# Survey of volume per atom, band gap and density across crystals of space group Cm that contain tin

We consider 13 crystals of space group Cm that contain tin. Their volume per atom, band gap and density were computed in VASP 6.6.1 at the SCAN level and are listed below. Unlike the other columns, the mean atomic mass requires no calculation. The formula determines it.

| crystal | volume per atom (Å³) | band gap (eV) | density (g/cm³) | mean atomic mass (u) |
|---|---|---|---|---|
| Ge4SnSe5 | 23.99 | 0.2 | 5.6 | 80.4 |
| ZnCdSn2O6 | 12.97 | 1.4 | 6.5 | 51.1 |
| Ge2Sn3 | 30.18 | 0.0 | 5.5 | 100.3 |
| Ge3SnTe4 | 28.05 | 0.4 | 6.3 | 105.9 |
| Ge5Sn3 | 27.35 | 0.0 | 5.5 | 89.9 |
| Si6GeSn5 | 27.82 | 0.2 | 4.2 | 69.6 |
| Sn4Pb2Se5S | 28.02 | 0.2 | 6.5 | 109.7 |
| Si3Ge2Sn3 | 25.96 | 0.0 | 4.7 | 73.2 |
| Si4GeSn3 | 25.48 | 0.0 | 4.4 | 67.6 |
| Si3GeSnPb3 | 29.36 | 0.0 | 6.3 | 112.1 |
| Si9Sn | 21.22 | 0.5 | 2.9 | 37.1 |
| Si2Ge3Sn3 | 26.44 | 0.0 | 4.9 | 78.8 |
| Si5Sn3 | 24.99 | 0.0 | 4.1 | 62.1 |

Of all entries, Ge2Sn3 has the largest volume per atom (30.18 Å³). At the other end stands ZnCdSn2O6, with 12.97 Å³. Crystals with a higher mean atomic mass tend to have a larger volume per atom as well. The rule is not strict.

Compare Ge4SnSe5 and Si6GeSn5. The mean atomic mass of Ge4SnSe5 is higher, at 80.4 u against 69.6 u. Yet its volume per atom is smaller: 23.99 Å³ against 27.82 Å³. Of the crystals listed, 9 contain germanium. Their mean volume per atom is 27.18 Å³. The mean for the remainder is 21.80 Å³.

Calculations of this kind do not show whether all of these crystals can be made. Some of them exist only on paper.